Below, the minimum direct gaps are listed for 13 crystals of space group C2. These values were obtained from calculations with WC in GPAW 26.7.0. Before these calculations, the structures were relaxed with PBE. The mean atomic mass is not a result of the calculations but follows directly from the formula.

```
crystal     minimum direct gap (eV)  mean atomic mass (u)
LaTa2AlSe8                     0.46                    97
LiTaNbAgO6                     2.58                    48
CdSi2SnO7                      2.70                    36
SnSiO4                         2.88                    35
Si2SnO6                        3.38                    30
Si3SnO8                        3.44                    28
KLiTaNbO6                      3.77                    42
NaLiTaNbO6                     3.90                    40
TiSi2O6                        4.19                    22
TiSi3O8                        4.39                    22
Si3GeO8                        4.69                    24
Si2GeO6                        4.74                    25
ZrSiO4                         5.06                    31
```

The minimum direct gap and the mean atomic mass broadly run in opposite directions: the crystals with a larger minimum direct gap mostly have a lower mean atomic mass. Against this tendency, ZrSiO4 has a larger minimum direct gap than TiSi2O6 (5.06 eV against 4.19 eV) and still a higher mean atomic mass (31 u against 22 u).